**Volume per atom and formation energy across crystals that contain titanium**

The numbers below are calculated, not measured: volume per atom and formation energy for 10 crystals that contain titanium, obtained with vdW-DF-cx in SIESTA.

```
crystal             volume per atom (Å³)  formation energy (eV/atom)
Zr3Hf2Ti3N8 (P2/m)                10.955                     -2.1625
Ti2NbN3 (Cmcm)                     9.870                     -1.9295
HfTi2CN2 (I4/mmm)                 10.515                     -1.7719
Ti2V3MoN6 (P3m1)                   9.117                     -1.5273
Hf3TiSe8 (C2/m)                   23.716                     -1.2019
TiBN2Cl (I-4m2)                   11.973                     -1.1662
Hf2TiTe6 (P-3m1)                  28.582                     -0.7985
ZrTiV4Si12 (P2)                   13.567                     -0.5297
TiVSi2 (Immm)                     13.699                     -0.4719
ZrTiTa12 (R-3)                    17.933                      0.0438
```

If you sort by volume per atom, Hf2TiTe6 comes out on top with 28.582 Å³ and Ti2V3MoN6 at the bottom with 9.117 Å³. Volume per atom and formation energy broadly move in the same direction in this set: a larger volume per atom tends to come with a higher formation energy. For Zr3Hf2Ti3N8 and Ti2V3MoN6, the volume per atom is 10.955 Å³ and 9.117 Å³, and the formation energy is -2.1625 eV/atom and -1.5273 eV/atom. Here the crystal with the larger volume per atom has the lower formation energy, against the tendency. The mean volume per atom is 10.486 Å³ for the 5 crystals that contain nitrogen and 19.499 Å³ for all the others.